### Maximum atomic spin moment and outward shift of the neighbours for a set of fluorine vacancies

The table lists the maximum atomic spin moment and outward shift of the neighbours of 18 fluorine vacancies, calculated with PBEsol in Quantum ESPRESSO.

```
crystal     crystal structure                                                                 defect  max. spin moment of an atom (μB)  mean outward shift of neighbours (Å)
FeOF                   Pmn2_1                                            F vacancy, cell of 23 atoms                              3.29                                  0.14
Rb4TiPtF12              P-3m1                              F vacancy (5-fold site), cell of 35 atoms                              0.40                                  0.13
Tl2SiF6                 Fm-3m                                            F vacancy, cell of 35 atoms                              0.05                                  0.10
CsF                 rock salt                                            F vacancy, cell of 31 atoms                              0.02                                  0.10
CsKF2                  P4/mmm                     F vacancy (next to 4 Cs and 2 K), cell of 31 atoms                              0.02                                  0.09
KF                  rock salt                                            F vacancy, cell of 31 atoms                              0.02                                  0.08
BaLiF3       cubic perovskite                                            F vacancy, cell of 39 atoms                              0.03                                  0.06
Li6MgF8                 Fm-3m                              F vacancy (6-fold site), cell of 29 atoms                              0.02                                  0.05
Li4NF                  I4_1/a                                            F vacancy, cell of 23 atoms                              0.04                                  0.04
LiF                    I4/mmm   F vacancy, −1.6% biaxial strain in the (001) plane, cell of 31 atoms                              0.02                                  0.03
CaF2                 fluorite                                            F vacancy, cell of 23 atoms                              0.03                                  0.02
Mg3NF3                  Pm-3m                                            F vacancy, cell of 27 atoms                              0.04                                  0.01
LaOF                   P4/nmm                                            F vacancy, cell of 23 atoms                              0.04                                 -0.01
BaPbF6                   R-3m  F vacancy, +1.6% biaxial strain in the (0001) plane, cell of 23 atoms                              0.14                                 -0.02
Pb2BrClF2                P4mm                                            F vacancy, cell of 23 atoms                              0.04                                 -0.03
AlF3                     R-3c                                            F vacancy, cell of 31 atoms                              0.04                                 -0.03
RbSbF6                    R-3                                            F vacancy, cell of 23 atoms                              0.12                                 -0.05
CsBrF4                   Immm                              F vacancy (site 1 of 3), cell of 23 atoms                              0.34                                 -0.13
```

For these crystals, knowing the maximum atomic spin moment says little about the outward shift of the neighbours. The outward shift of the neighbours is largest for the F vacancy in FeOF and smallest for the F vacancy in CsBrF4.